### Calculated minimum optical phonon frequency, effective hole mass and maximum zone-centre phonon frequency without LO shift of crystals that contain lead

For 6 crystals that contain lead, the minimum optical phonon frequency, effective hole mass and maximum zone-centre phonon frequency without LO shift were calculated with PBE+D3(BJ), using CP2K, and are listed below. The calculations do not determine the mean atomic mass, which the formula gives.

| crystal | structure | min. optical phonon at Γ (cm⁻¹) | hole mass (mₑ) | mean atomic mass (u) | max. phonon at Γ, no LO shift (cm⁻¹) |
|---|---|---|---|---|---|
| Cs2Pb2I3Cl3 | P-4m2 | -63.8 | 0.2 | 116.73 | 209.7 |
| CdPbTeSe | Pmm2 | 12.8 | 0.5 | 131.55 | 162.8 |
| RbPb2I5 | I4/mcm | 24.5 | 0.9 | 141.80 | 110.9 |
| ZnPbO2 | P4/nmm | 31.4 | 0.8 | 76.14 | 518.0 |
| SnPbI4 | P2/m | 34.0 | 0.7 | 138.92 | 133.0 |
| PbO | P4/nmm | 81.4 | 1.9 | 111.60 | 428.6 |

Crystals with a larger effective hole mass tend to have a higher minimum optical phonon frequency. RbPb2I5 and SnPbI4 depart from this tendency. The effective hole mass of RbPb2I5 is larger (0.9 mₑ against 0.7 mₑ), but its minimum optical phonon frequency is lower (24.5 cm⁻¹ against 34.0 cm⁻¹). PbO shows the largest effective hole mass in the table, 1.9 mₑ. The smallest effective hole mass, 0.2 mₑ, belongs to Cs2Pb2I3Cl3. Phonon frequencies below zero in this table are imaginary frequencies written with a negative sign. They indicate that this form of the structure is not stable.